Computed density, formation energy and mean nearest-neighbour distance of selected crystals of three elements

This table holds calculated density, formation energy and mean nearest-neighbour distance for 14 crystals of three elements. The calculations were done in VASP at the r2SCAN level. Mind that the mean atomic mass is not calculated here. It is fixed by the chemical formula.

| crystal | structure | density (g/cm³) | formation energy (eV/atom) | mean atomic mass (u) | mean nearest-neighbour distance (Å) |
|---|---|---|---|---|---|
| KAlF4 | I-4m2 | 2.60 | -3.532 | 24 | 1.87 |
| RuWO4 | P-42_1m | 8.86 | -1.785 | 58 | 1.93 |
| TaFeO4 | Cmmm | 7.46 | -2.483 | 50 | 1.99 |
| NiBiO3 | Imma | 9.39 | -1.157 | 63 | 2.04 |
| Ta2VN3 | P-6 | 11.75 | -1.266 | 76 | 2.05 |
| Nb6B3C | Amm2 | 8.03 | -0.624 | 60 | 2.20 |
| Zr2TaN3 | I4/mmm | 9.70 | -1.642 | 68 | 2.23 |
| Nb4AlC3 | P6_3/mmc | 6.96 | -0.704 | 54 | 2.28 |
| Mg3Al2S6 | R3 | 2.10 | -1.464 | 29 | 2.29 |
| Cr6GeSn | P-3m1 | 8.01 | 0.394 | 63 | 2.45 |
| TiNbSi4 | C2/m | 4.81 | -0.469 | 42 | 2.49 |
| Cu2AgSn | R-3m | 9.29 | 0.141 | 88 | 2.67 |
| InHgPt | P3m1 | 12.72 | -0.284 | 170 | 2.77 |
| SnSb2Te4 | I-4m2 | 6.15 | -0.071 | 125 | 3.06 |

As a rule, the density is higher where the mean atomic mass is higher, though the rule is not strict. Compare SnSb2Te4 with RuWO4. The mean atomic mass of SnSb2Te4 is higher (125 u against 58 u), while its density is lower (6.15 g/cm³ against 8.86 g/cm³), contrary to the tendency. The volume per atom of SnSb2Te4 is 33.667 Å³, that of RuWO4 only 10.900 Å³. This difference accounts for the lower density of SnSb2Te4, despite its heavier atoms, because density is the mean atomic mass divided by the volume per atom. The 3 crystals that contain aluminium have a mean density of 3.89 g/cm³. For the others, the mean is 8.74 g/cm³. The highest density in the table belongs to InHgPt, at 12.72 g/cm³. The lowest belongs to Mg3Al2S6, at 2.10 g/cm³.